**Computed volume per atom, minimum direct gap, effective hole mass and density for a set of crystals of space group Amm2 that contain oxygen**

The table below lists the volume per atom, minimum direct gap, effective hole mass and density of 8 crystals of space group Amm2 that contain oxygen, as calculated with PBE in VASP.

| crystal | volume per atom (Å³) | minimum direct gap (eV) | hole mass (mₑ) | density (g/cm³) |
|---|---|---|---|---|
| Li2NbSbO6 | 14.647 | 1.54 | 2.6 | 3.7 |
| TaNbV2O10 | 15.924 | 1.63 | 1.9 | 4.0 |
| KTi2BiO6 | 12.786 | 2.96 | 1.6 | 5.7 |
| ZrGeO3 | 14.546 | 3.04 | 0.9 | 4.8 |
| ScTaSn2O6 | 14.252 | 2.56 | 0.6 | 6.5 |
| CaTi2PbSeO5 | 15.957 | 1.16 | 0.6 | 5.2 |
| ZrSiPb2O6 | 13.876 | 2.39 | 0.5 | 7.5 |
| Sr2Zr2Se5O | 27.395 | 0.39 | 0.4 | 4.7 |

The volumes per atom roughly run against the minimum direct gaps, with the smaller volumes per atom found mostly among the crystals of larger minimum direct gap. Compare ZrGeO3 and ZrSiPb2O6: the minimum direct gap is larger for ZrGeO3 (3.04 eV against 2.39 eV), whereas the volume per atom of ZrGeO3 is larger (14.546 Å³ against 13.876 Å³). This does not follow the tendency.

Volumes calculated with PBE are generally somewhat above the measured values, so the densities are somewhat too low.